In the table, calculated values of the mean nearest-neighbour distance and Fermi velocity are given for 11 crystals of two elements. The calculations were performed with the unnamed code at the LDA+SOC level. Unlike the other quantities, the mean atomic mass follows from the composition alone and was not obtained from the calculations.

| crystal | structure | mean nearest-neighbour distance (Å) | mean Fermi velocity (×10⁵ m/s) | mean atomic mass (u) |
|---|---|---|---|---|
| MoC | zinc blende | 2.000 | 3.8 | 54 |
| TaPd | P4/nmm | 2.663 | 4.4 | 144 |
| NiSi2 | fluorite | 2.316 | 6.7 | 38 |
| In2Pt | antifluorite | 2.731 | 11.0 | 142 |
| TaC | zinc blende | 2.060 | 6.8 | 96 |
| ScSe | rock salt | 2.670 | 6.8 | 62 |
| ScS | rock salt | 2.549 | 7.7 | 39 |
| NbC | zinc blende | 2.067 | 5.4 | 52 |
| TaPd | R-3m | 2.804 | 5.2 | 144 |
| RuSi2 | fluorite | 2.424 | 5.1 | 52 |
| ScTe | rock salt | 2.872 | 5.8 | 86 |

The extremes of the Fermi velocity are given by In2Pt with 11.0 ×10⁵ m/s at the upper end and by MoC with 3.8 ×10⁵ m/s at the lower end. Within this table, the mean nearest-neighbour distance shows no recognisable trend with the Fermi velocity. Along the series ScS 7.7 ×10⁵ m/s, ScSe 6.8 ×10⁵ m/s, ScTe 5.8 ×10⁵ m/s, obtained by replacing one element with its heavier group homologues, a steady fall in the Fermi velocity is observed.